The values below were calculated, not measured. They cover substitution energy, distance to the site's neighbours and change in volume per atom for 16 lanthanum-doped crystals and were obtained with PET-OMAD-S in UPET 0.3.1.

```
crystal,crystal structure,defect,substitution energy (eV),mean distance to neighbours (Å),change in volume (%)
CaIn2,P6_3/mmc,"La-doped, cell of 36 atoms",-0.165,3.493,0.463
SrPd2As2,I4/mmm,"La-doped, cell of 25 atoms",-0.682,3.335,-0.479
SrAg2Si2,I4/mmm,"La-doped, cell of 25 atoms",-0.904,3.316,-0.627
BaPtSi3,I4mm,"La-doped, cell of 25 atoms",-1.061,3.303,-1.570
BaSrSi4,P2/m,"La-doped, cell of 24 atoms",-0.338,3.122,-2.917
Y5Si3,P6_3/mcm,"La-doped, cell of 32 atoms",0.724,3.104,0.923
Ca3As2P,P-62m,"La-doped, cell of 36 atoms",-0.576,2.983,0.675
BaMoO3,cubic perovskite,"La-doped, cell of 40 atoms",1.373,2.811,-0.376
YB2C2,P4/mbm,"La-doped, cell of 40 atoms",1.070,2.753,1.984
Y4As2S3,P-6m2,"La-doped, cell of 27 atoms",-0.030,2.735,1.198
Ba2CuHgO4,P4/mmm,"La-doped, cell of 32 atoms",0.165,2.670,-0.182
BaZnSO,Cmcm,"La-doped, cell of 32 atoms",0.634,2.644,-1.474
CaCu2O3,Pmmn,"La-doped, cell of 48 atoms",0.234,2.480,1.638
ZrO2,P4_2/nmc,"La-doped, cell of 24 atoms",5.008,2.397,4.888
Ba3N,P6_3/mcm,"La-doped, cell of 24 atoms",0.013,2.317,-2.191
Mg3Zn5O8,P3m1,"La-doped, cell of 48 atoms",1.293,2.296,2.930
```

At the top of the range in substitution energy stood La-doped ZrO2 with 5.008 eV, and at the bottom La-doped BaPtSi3 with -1.061 eV. Where the distance to the site's neighbours was larger, the substitution energy was mostly lower. Against this tendency, La-doped BaMoO3 had a larger distance to the site's neighbours than La-doped Ba3N (2.811 Å and 2.317 Å) but a higher substitution energy (1.373 eV and 0.013 eV). A mean substitution energy of 1.451 eV was found for the 6 crystals that contain oxygen, and of -0.195 eV for the others.

All defects were treated as neutral, with energies referred to atoms exchanged with the pure elements.